For 8 crystals of space group P-6m2 that contain selenium, the densities of states near the Fermi level were calculated with PBEsol in GPAW, and the results are collected in the following table. All calculations were performed on structures that had been relaxed with rev-vdW-DF2 beforehand. Unlike the other quantities, the mean atomic mass follows from the formula and is not a calculated result.

```json
[
  {"crystal": "CdSiSe2", "mean atomic mass (u)": 74.61, "DOS within 0.2 eV of the Fermi level (states/eV per atom)": 0.267},
  {"crystal": "NbMoSe4", "mean atomic mass (u)": 84.12, "DOS within 0.2 eV of the Fermi level (states/eV per atom)": 0.470},
  {"crystal": "TaMoSe4", "mean atomic mass (u)": 98.80, "DOS within 0.2 eV of the Fermi level (states/eV per atom)": 0.425},
  {"crystal": "ReWSe4", "mean atomic mass (u)": 114.32, "DOS within 0.2 eV of the Fermi level (states/eV per atom)": 0.616},
  {"crystal": "TaNbTe2Se2", "mean atomic mass (u)": 114.50, "DOS within 0.2 eV of the Fermi level (states/eV per atom)": 1.054},
  {"crystal": "TaWTe2Se2", "mean atomic mass (u)": 129.66, "DOS within 0.2 eV of the Fermi level (states/eV per atom)": 0.524},
  {"crystal": "ReTeSe", "mean atomic mass (u)": 130.93, "DOS within 0.2 eV of the Fermi level (states/eV per atom)": 0.963},
  {"crystal": "PtTeSe", "mean atomic mass (u)": 133.88, "DOS within 0.2 eV of the Fermi level (states/eV per atom)": 0.535}
]
```

The density of states near the Fermi level ranges from 0.267 states/eV per atom for CdSiSe2 to 1.054 states/eV per atom for TaNbTe2Se2. Crystals with a higher mean atomic mass tend to have a higher density of states near the Fermi level as well. Comparison of PtTeSe with TaNbTe2Se2 shows a departure from this pattern. The mean atomic mass of PtTeSe is higher (133.88 u compared with 114.50 u), whereas its density of states near the Fermi level is lower (0.535 states/eV per atom compared with 1.054 states/eV per atom). The mean density of states near the Fermi level is 0.769 states/eV per atom among the 4 crystals that contain tellurium and 0.445 states/eV per atom among the remaining ones. A nearly equal mean atomic mass is found for ReWSe4 (114.32 u) and TaNbTe2Se2 (114.50 u), whereas the density of states near the Fermi level is 0.616 states/eV per atom for the former and 1.054 states/eV per atom for the latter.